Computed shear modulus, elastic constant C11 and formation energy of selected crystals of space group R-3m

Using SevenNet 0.13.0 with SevenNet-l3i5, the shear modulus, elastic constant C11 and formation energy of 12 crystals of space group R-3m were calculated, and they are listed in the following table. The column for mean atomic mass follows from the formula of each crystal and does not depend on the calculations.

<table>
<tr><th>crystal</th><th>shear modulus (GPa)</th><th>mean atomic mass (u)</th><th>C11 (GPa)</th><th>formation energy (eV/atom)</th></tr>
<tr><td>Na4LiF5</td><td>25.8</td><td>19.39</td><td>76.9</td><td>−2.78</td></tr>
<tr><td>AuPt</td><td>39.8</td><td>196.03</td><td>268.9</td><td>0.03</td></tr>
<tr><td>Ge3Sn3N8</td><td>102.8</td><td>49.01</td><td>317.4</td><td>0.16</td></tr>
<tr><td>Nb3N2</td><td>66.5</td><td>61.35</td><td>281.0</td><td>−0.81</td></tr>
<tr><td>InCd2N</td><td>14.7</td><td>88.41</td><td>80.7</td><td>0.39</td></tr>
<tr><td>Hf2Ta2NbC5</td><td>165.6</td><td>87.18</td><td>487.2</td><td>−0.79</td></tr>
<tr><td>Hf5Al2C3</td><td>73.5</td><td>98.24</td><td>254.3</td><td>−0.79</td></tr>
<tr><td>Ru5Si4Ge</td><td>56.5</td><td>69.03</td><td>337.7</td><td>−0.55</td></tr>
<tr><td>CoPtSi4</td><td>29.8</td><td>61.06</td><td>192.5</td><td>−0.49</td></tr>
<tr><td>TiCrC2</td><td>124.5</td><td>30.97</td><td>407.5</td><td>−0.41</td></tr>
<tr><td>Hf2Ti2CN3</td><td>143.9</td><td>63.34</td><td>434.0</td><td>−1.57</td></tr>
<tr><td>FeCoSi4</td><td>18.1</td><td>37.85</td><td>203.6</td><td>−0.46</td></tr>
</table>

As a tendency, the shear modulus increases with the elastic constant C11, so crystals with a higher elastic constant C11 mostly show a higher shear modulus. Ru5Si4Ge and Hf5Al2C3 break the pattern. The elastic constant C11 is 337.7 GPa for Ru5Si4Ge and 254.3 GPa for Hf5Al2C3, yet the shear modulus of Ru5Si4Ge, 56.5 GPa, is lower than the 73.5 GPa of Hf5Al2C3.

The 4 crystals that contain carbon have a mean elastic constant C11 of 395.8 GPa, while the others have one of 219.8 GPa. Among these crystals, the elastic constant C11 is highest for Hf2Ta2NbC5 (487.2 GPa) and lowest for Na4LiF5 (76.9 GPa).